Calculated gap between filled and empty levels and defect formation energy of point defects in crystals that contain selenium

Using GPAW 26.7.0 with r2SCAN, we calculated the gap between filled and empty levels and defect formation energy of 8 point defects in crystals that contain selenium. Here are the numbers.

| crystal | crystal structure | defect | gap between filled and empty levels (eV) | defect formation energy (eV) |
|---|---|---|---|---|
| Cd5Te4Se | R3m | Cd vacancy (site 3 of 5), cell of 29 atoms | 0.00 | 3.3 |
| ZnCdTeSe | Cm | Cd-on-Te antisite (site 2 of 3), cell of 24 atoms | 0.00 | 3.1 |
| MgSn2Pb3Se6 | P3m1 | Se vacancy (site 5 of 6), cell of 35 atoms | 0.26 | 2.4 |
| Tl3AsSe3 | R3m | As vacancy, cell of 27 atoms | 0.00 | 1.8 |
| VCu3Se4 | P-43m | Cu vacancy, cell of 31 atoms | 0.00 | 1.0 |
| BaSe3 | P-42_1m | Se vacancy (6-fold site), cell of 31 atoms | 1.05 | 0.9 |
| Zn3Te2Se | P3m1 | Te-on-Se antisite, cell of 24 atoms | 1.31 | 0.4 |
| Ge7Te6Se | R3 | Se-on-Te antisite (site 1 of 2), cell of 28 atoms | 0.63 | -0.2 |

Crystals with a larger gap between filled and empty levels tend to have a lower defect formation energy, though not in every case. One exception is the Se vacancy in MgSn2Pb3Se6 compared with the Cu vacancy in VCu3Se4: the Se vacancy in MgSn2Pb3Se6 has the larger gap between filled and empty levels of the two (0.26 eV against 0.00 eV), yet its defect formation energy is higher (2.4 eV against 1.0 eV). These are neutral defects, and the energies refer to exchange of atoms with the pure elements.